### Surface energy, density of states near the Fermi level and work function of films with (001) faces that contain carbon

For 12 films with (001) faces that contain carbon, surface energy, density of states near the Fermi level and work function as calculated with PBEsol using VASP.

| crystal | crystal structure | film | surface energy (J/m²) | DOS within 0.2 eV of the Fermi level (states/eV per atom) | work function (eV) |
|---|---|---|---|---|---|
| WC(001) | Cmcm | 5.9 Å | 3.56 | 0.49 | 4.38 |
| Ti2VC3(001) | Immm | 9.0 Å | 3.77 | 0.45 | 3.61 |
| HfNb2CN2(001) | Immm | 14.1 Å | 2.30 | 0.38 | 3.33 |
| ZrTa2C3(001) | I4/mmm | 13.5 Å | 1.86 | 0.34 | 3.78 |
| LaC2(001) | I4/mmm | 13.1 Å | 0.90 | 0.33 | 4.13 |
| Zr3CN2(001) | Immm | 19.5 Å | 2.65 | 0.30 | 2.54 |
| Ta3V2C5(001) | Immm | 23.0 Å | 3.78 | 0.52 | 4.19 |
| ZrNb2CN2(001) | I4/mmm | 20.0 Å | 1.25 | 0.35 | 3.02 |
| Fe2C(001) | Pnnm | 7.0 Å | 2.97 | 0.88 | 4.61 |
| Ti2Ta2Nb2C3(001) | C2/m | 7.2 Å | 2.67 | 0.83 | 4.58 |
| Nb2CrCN2(001) | Immm | 13.8 Å | 2.03 | 0.48 | 3.49 |
| Hf2TaC3(001) | I4/mmm | 6.8 Å | 1.95 | 0.26 | 3.45 |

Fe2C(001) has the highest density of states near the Fermi level (0.88 states/eV per atom), and Hf2TaC3(001) has the lowest density of states near the Fermi level (0.26 states/eV per atom). Crystals with a higher density of states near the Fermi level mostly have a larger work function. An exception is HfNb2CN2(001): its density of states near the Fermi level is higher than that of LaC2(001) (0.38 states/eV per atom against 0.33 states/eV per atom), yet its work function is smaller (3.33 eV against 4.13 eV). For the 3 crystals that contain zirconium, the mean density of states near the Fermi level is 0.33 states/eV per atom, compared with 0.51 states/eV per atom for the rest.